**Table of ionisation energy, electron affinity and minimum direct gap for films with (100) faces**

This table covers 9 films with (100) faces. For each one it gives the ionisation energy, electron affinity and minimum direct gap. We calculated these with r2SCAN+D3(BJ), using VASP. The structures used here come from an earlier relaxation with PBE.

```
crystal        crystal structure    film  ionisation energy (eV)  electron affinity (eV)  minimum direct gap (eV)
MgH2(100)                 rutile   9.0 Å                     6.4                   2.393                      4.3
BaCdSbF(100)              P4/nmm   4.6 Å                     3.8                   2.868                      1.0
SiO2(100)                 rutile  12.7 Å                     9.0                   3.690                      5.3
CdHg4Se5(100)              I-4m2   4.4 Å                     5.7                   4.243                      1.5
In3SbP2(100)               I-4m2   6.6 Å                     4.9                   4.457                      0.9
Al3AsP2(100)               I-4m2   9.9 Å                     5.8                   4.587                      1.4
AgInTe2(100)             P-42_1m  11.0 Å                     5.3                   4.742                      0.6
In2SeS2(100)                  C2   4.9 Å                     6.3                   5.192                      1.3
SnSiO4(100)                  I-4   8.0 Å                     8.8                   5.226                      3.6
```

- Crystals with a higher ionisation energy mostly have a larger minimum direct gap as well. This is a trend, not a strict rule.
- AgInTe2(100) does not fit the trend when compared with BaCdSbF(100). It has the higher ionisation energy of the two (5.3 eV and 3.8 eV). However, its minimum direct gap is smaller (0.6 eV and 1.0 eV).
- In2SeS2(100) and CdHg4Se5(100) do not follow the trend either. The minimum direct gap of In2SeS2(100) (1.3 eV) is smaller than the minimum direct gap of CdHg4Se5(100) (1.5 eV). This is even though the ionisation energy of In2SeS2(100) (6.3 eV) is higher than that of CdHg4Se5(100) (5.7 eV).
- The largest minimum direct gap belongs to SiO2(100), with 5.3 eV. The smallest minimum direct gap belongs to AgInTe2(100), with 0.6 eV.
- Of the crystals in the table, 3 contain indium. On average, their minimum direct gap is 0.9 eV. For the remaining ones it is 2.9 eV.